### Table of maximum atomic spin moment and maximum gap near the Fermi level for point defects in crystals that contain nitrogen

The table below lists the maximum atomic spin moment and maximum gap near the Fermi level of 10 point defects in crystals that contain nitrogen, calculated with PW91 in SIESTA 5.4.2. The crystal structures were relaxed beforehand with PBE, a different method from the one used for these calculations.

```
crystal     crystal structure                                      defect  max. spin moment of an atom (μB)  max. gap near the Fermi level (eV)
Nb3Ga3N8                   Pm                  Zn-doped, cell of 28 atoms                              0.16                                1.46
MgHfN2                  I-42d                  In-doped, cell of 32 atoms                              0.16                                2.53
Si3N4                    P31c                   S-doped, cell of 28 atoms                              0.23                                3.31
Ge2N2O                 Cmc2_1                 N vacancy, cell of 29 atoms                              0.24                                1.16
GaAlN2                   P3m1           Ga interstitial, cell of 37 atoms                              0.24                                1.23
Al5GaN6                    Cm           Al interstitial, cell of 37 atoms                              0.25                                1.15
Si3GeSn2N8                 C2                  In-doped, cell of 28 atoms                              0.26                                1.18
Mg2SiGeN4                  Pc                   O-doped, cell of 32 atoms                              0.38                                2.02
Ge3N4                    P31c            N interstitial, cell of 29 atoms                              0.47                                0.79
AlGa2N3                  P3m1  Ga vacancy (site 1 of 2), cell of 23 atoms                              0.63                                0.87
```

The largest maximum gap near the Fermi level in the table belongs to S-doped Si3N4 and the smallest maximum gap near the Fermi level to the N interstitial in Ge3N4. If you compare the maximum atomic spin moment and the maximum gap near the Fermi level column, you will see that a larger maximum atomic spin moment mostly goes with a smaller maximum gap near the Fermi level. Not every pair fits. Take O-doped Mg2SiGeN4 (maximum atomic spin moment 0.38 μB, maximum gap near the Fermi level 2.02 eV) and the N vacancy in Ge2N2O (maximum atomic spin moment 0.24 μB, maximum gap near the Fermi level 1.16 eV): O-doped Mg2SiGeN4 has the larger maximum atomic spin moment, yet its maximum gap near the Fermi level is larger. If you split the table into the 3 crystals that contain silicon and the rest, the mean maximum gap near the Fermi level is 2.17 eV for the first group and 1.31 eV for the second.